For each of 8 films with (010) faces that contain phosphorus, the table gives the surface energy and electron affinity, computed with PBEsol using the VASP code.

| crystal | crystal structure | film | surface energy (J/m²) | electron affinity (eV) |
|---|---|---|---|---|
| AlIn3As2P2(010) | Cm | 6.2 Å | 0.69 | 4.7 |
| Al5As3P2(010) | Cm | 4.0 Å | 0.72 | 3.8 |
| Ga5SbAs2P2(010) | Cm | 6.0 Å | 0.73 | 4.9 |
| Al2In2PN3(010) | Cm | 3.5 Å | 0.91 | 3.8 |
| GaIn4As4P(010) | Imm2 | 8.4 Å | 0.58 | 4.1 |
| Ga2In3AsP4(010) | Imm2 | 8.1 Å | 0.70 | 4.1 |
| AlGa4InAs2P4(010) | Cm | 17.8 Å | 0.82 | 4.4 |
| Al5InP6(010) | Cm | 11.7 Å | 0.98 | 4.5 |

Knowing the surface energy of a crystal in this table tells one little about its electron affinity. With a surface energy of 0.72 J/m², Al5As3P2(010) nearly matches Ga5SbAs2P2(010) at 0.73 J/m², yet the two part company on electron affinity, with 3.8 eV and 4.9 eV.